Calculated net spin moments per atom of crystals that contain cobalt

This table holds the net spin moments per atom for 11 crystals that contain cobalt. None of it is measured: the numbers were computed with vdW-DF-cx, using SIESTA 5.4.2. The crystal structures were relaxed beforehand with PBE, not with the method used for these values. Keep in mind that the mean atomic mass is fixed by the formula and is not an output of the calculations.

```
crystal   structure  net moment per atom (μB)  mean atomic mass (u)
Co5NiRu          Cm                       1.2                    65
CoRh           R-3m                       1.1                    81
CoNiPt         P2/m                       0.9                   104
CoNiPt         Imm2                       0.9                   104
CoCu       I4_1/amd                       0.8                    61
CoNi3Pd2       Amm2                       0.8                    75
Mn3CoSi4         R3                       0.2                    42
CoNiC2O6        R-3                       0.1                    24
Al5CoAg2      P-3m1                       0.1                    51
TiAlCoAg       P4mm                       0.0                    60
Al5CoNi4       P4/m                       0.0                    43
```

CoCu and TiAlCoAg have nearly the same mean atomic mass, 61 u and 60 u, but clearly different values of the net spin moment per atom, 0.8 μB and 0.0 μB. Crystals with a higher mean atomic mass tend to have a larger net spin moment per atom as well, though this is a tendency and not a strict rule. An exception to watch for is TiAlCoAg. Its mean atomic mass of 60 u is above the 42 u of Mn3CoSi4, and still its net spin moment per atom (0.0 μB) is smaller than that of Mn3CoSi4 (0.2 μB). If we take only the 3 crystals that contain aluminium, the net spin moment per atom averages 0.0 μB. Over the remaining crystals it averages 0.8 μB.